For 11 crystals that contain hafnium, the volume per atom and elastic constant C44 were calculated with LDA, using SIESTA. The table collects the results.

| crystal | volume per atom (Å³) | C44 (GPa) |
|---|---|---|
| HfH2 (I4/mmm) | 8.29 | 44.0 |
| Mg4HfSiO8 (F-43m) | 10.24 | 84.1 |
| SrHfO3 (cubic perovskite) | 13.40 | 90.3 |
| HfAlCu2 (Heusler) | 13.95 | 91.7 |
| HfMnIrGe (F-43m) | 14.12 | 55.9 |
| Hf3N4 (I-43d) | 14.78 | 45.4 |
| HfTaSi2 (P4/mmm) | 17.08 | 28.5 |
| HfPtSi (half-Heusler) | 17.99 | 89.5 |
| HfMoS4 (P-6m2) | 18.40 | 11.4 |
| HfPtGe (half-Heusler) | 18.57 | 88.2 |
| Hf4CoIr3Sb4 (P-43m) | 19.45 | 84.7 |

HfAlCu2 has the highest elastic constant C44 in the table, 91.7 GPa, and HfMoS4 has the lowest, at 11.4 GPa. Sorting by volume per atom leaves the elastic constant C44 without a recognisable pattern. For HfMoS4 and HfPtGe, the volumes per atom almost match at 18.40 Å³ and 18.57 Å³, yet the elastic constants C44 are clearly apart, 11.4 GPa against 88.2 GPa.